Computed values for films that contain phosphorus: ionisation energy, band gap and electron affinity

For 17 films that contain phosphorus, we collect here the ionisation energy, band gap and electron affinity as calculated with HSE06 using VASP. The crystal structures had been relaxed beforehand with LDA.

| crystal | crystal structure | film | ionisation energy (eV) | band gap (eV) | electron affinity (eV) |
|---|---|---|---|---|---|
| AlP(110) | zinc blende | 3.8 Å | 6.56 | 3.050 | 3.508 |
| AlInAsP(11-20) | R3m | 8.1 Å | 5.71 | 1.917 | 3.788 |
| Al2PN(11-20) | P3m1 | 6.9 Å | 5.74 | 2.475 | 3.264 |
| Ga4BiSbP2(11-20) | – | 8 Å, Bi at the surface | 4.91 | 1.405 | 3.506 |
| AlIn2As2P(010) | Cm | 8.3 Å | 5.62 | 1.941 | 3.676 |
| AlGa4As3P2(11-20) | R3m | 7.8 Å | 5.57 | 1.702 | 3.870 |
| In3AsP2(11-20) | P3m1 | 4.2 Å | 5.64 | 2.339 | 3.305 |
| Os2P2NCl(010) | Pc | 5.6 Å | 5.43 | 0.757 | 4.674 |
| In3As2P(010) | Imm2 | 12.7 Å | 5.32 | 1.591 | 3.725 |
| Ga4SbAsP2(11-20) | – | 8 Å, As at the surface | 5.40 | 1.590 | 3.811 |
| GaInAsP(11-20) | R3m | 6.1 Å | 5.45 | 0.882 | 4.572 |
| In3SbAsP(100) | Imm2 | 6.5 Å | 5.01 | 0.581 | 4.432 |
| Ga3SbP2(11-20) | P3m1 | 7.9 Å | 5.33 | 1.473 | 3.859 |
| AlGaPN(11-20) | P3m1 | 8.6 Å | 5.30 | 2.076 | 3.227 |
| AlB3As2P2(11-20) | R3m | 8.5 Å | 5.55 | 1.115 | 4.435 |
| Al3GaAsP3(11-20) | R3m | 3.9 Å | 6.31 | 2.799 | 3.507 |
| Zn2Ge2As3P(110) | – | 8 Å, P at the surface | 5.43 | 1.031 | 4.402 |

In this set the electron affinity and the band gap pull in opposite directions: where the electron affinity is larger, the band gap is mostly smaller. AlInAsP(11-20) does not fit this tendency: its electron affinity is larger than that of Ga4BiSbP2(11-20) (3.788 eV against 3.506 eV), yet its band gap is larger (1.917 eV against 1.405 eV).

The tendency fails for AlP(110) and AlGaPN(11-20) too. Here AlP(110) is the one with the larger electron affinity, 3.508 eV as opposed to 3.227 eV, while its band gap is larger than that of AlGaPN(11-20) (3.050 eV and 2.076 eV). The electron affinity of AlP(110), 3.508 eV, is close to that of Ga4BiSbP2(11-20), 3.506 eV. Their band gap values, however, are clearly apart (3.050 eV for AlP(110) and 1.405 eV for Ga4BiSbP2(11-20)). The electron affinity spans from 3.227 eV for AlGaPN(11-20) up to 4.674 eV for Os2P2NCl(010).